**The outward shift of the neighbours, maximum shift of a host atom and defect formation energy of oxygen vacancies**

For 17 oxygen vacancies, the outward shift of the neighbours, maximum shift of a host atom and defect formation energy were calculated with SevenNet-0+D3(BJ), using SevenNet 0.13.0. The table collects the results.

| crystal | crystal structure | defect | mean outward shift of neighbours (Å) | max. shift of a host atom (Å) | defect formation energy (eV) |
|---|---|---|---|---|---|
| SnSiO4 | P2 | O vacancy (site 1 of 6), cell of 35 atoms | 0.320 | 0.704 | 4.3 |
| BaSrTi2O6 | P4mm | O vacancy (site 4 of 4), cell of 29 atoms | 0.126 | 0.214 | 5.1 |
| SiO2 | I-4m2 | O vacancy (site 1 of 3), cell of 29 atoms | -0.208 | 0.266 | 5.8 |
| HfTiO4 | Cm | O vacancy (next to 3 Ti), cell of 35 atoms | 0.209 | 0.245 | 4.8 |
| SrHfO3 | Pnma | O vacancy (site 1 of 2), cell of 39 atoms | -0.025 | 0.148 | 7.9 |
| Zr3HfO8 | Amm2 | O vacancy (site 3 of 6), cell of 23 atoms | -0.033 | 0.147 | 6.1 |
| Mg2Pd3O8 | P6_3mc | O vacancy (next to 3 Pd), cell of 25 atoms | 0.023 | 0.186 | 1.2 |
| Ba3SrTa2O9 | P-3m1 | O vacancy (6-fold site), cell of 29 atoms | 0.012 | 0.426 | 6.0 |
| LiTaO3 | R3c | O vacancy, cell of 39 atoms | 0.161 | 0.276 | 6.2 |
| YNbO4 | C2/c | O vacancy (4-fold site), cell of 23 atoms | -0.007 | 0.140 | 6.2 |
| Mg4ZnO5 | R-3m | O vacancy (site 2 of 3), cell of 39 atoms | 0.012 | 0.027 | 7.8 |
| HfSnO4 | Cm | O vacancy (site 2 of 8), cell of 35 atoms | 0.136 | 0.347 | 5.6 |
| Nb2O5 | C2/c | O vacancy (next to 3 Nb), cell of 27 atoms | 0.170 | 0.340 | 5.0 |
| K4Br2O | I4/mmm | O vacancy, cell of 34 atoms | 0.234 | 0.502 | 3.2 |
| MgZnO2 | P3m1 | O vacancy (site 5 of 6), cell of 47 atoms | -0.033 | 0.116 | 6.1 |
| Ti3N2O3 | Cmcm | O vacancy (3-fold site), cell of 47 atoms | 0.224 | 0.307 | 5.0 |
| ZrHf3O8 | P-42m | O vacancy (10-fold site), cell of 23 atoms | -0.053 | 0.220 | 6.7 |

- There is a tendency for the defect formation energy to be lower in crystals whose outward shift of the neighbours is larger.
- The tendency does not hold for the O vacancy in Mg4ZnO5 and the O vacancy in SiO2. The outward shift of the neighbours of the O vacancy in Mg4ZnO5 is larger (0.012 Å against -0.208 Å), but its defect formation energy is higher (7.8 eV against 5.8 eV).
- The highest defect formation energy belongs to the O vacancy in SrHfO3 (7.9 eV), the lowest defect formation energy to the O vacancy in Mg2Pd3O8 (1.2 eV).

The defects are neutral, and their energies refer to atoms exchanged with the pure elements.